# Computed bulk modulus, band gap and elastic constant C44 for crystals that contain oxygen

For 9 crystals that contain oxygen, the table gives the bulk modulus, band gap and elastic constant C44 as calculated with r2SCAN in the unnamed plane-wave code. Mean atomic masses are taken from the formulas, not from the calculations. These results say nothing about whether each crystal can be made, and some of them have only been proposed on paper.

```
crystal           structure  mean atomic mass (u)  bulk modulus (GPa)  band gap (eV)  C44 (GPa)
CaSiO3     cubic perovskite                 23.23              243.61            4.9     228.58
TcO3              ReO3 type                 36.25              235.68            0.0      72.91
Ga2MoO6            P4_2/mnm                 36.82              220.16            1.0     102.04
AlInO3                  R32                 37.96              212.58            3.3      88.49
MgRh2O4              spinel                 42.02              188.24            1.6      68.99
KLaHf2O6              Fm-3m                 63.10              180.25            3.2      81.52
ZnCdCu2O4            P4/mmm                 46.11              178.02            0.0      57.50
MgZnSn2O6                R3                 42.31              164.37            2.7      53.50
Zn5CdS3O3              P3m1                 48.62               95.87            0.3      19.74
```

- CaSiO3 has the highest bulk modulus in the table (243.61 GPa), and Zn5CdS3O3 has the lowest bulk modulus (95.87 GPa).
- A higher mean atomic mass mostly goes with a lower bulk modulus.
- One exception is KLaHf2O6, whose mean atomic mass (63.10 u) is higher than that of MgZnSn2O6 (42.31 u) while its bulk modulus (180.25 GPa) is higher than that of MgZnSn2O6 (164.37 GPa).
- Averaged over the 3 crystals that contain zinc, the bulk modulus is 146.09 GPa. The remaining crystals average 213.42 GPa.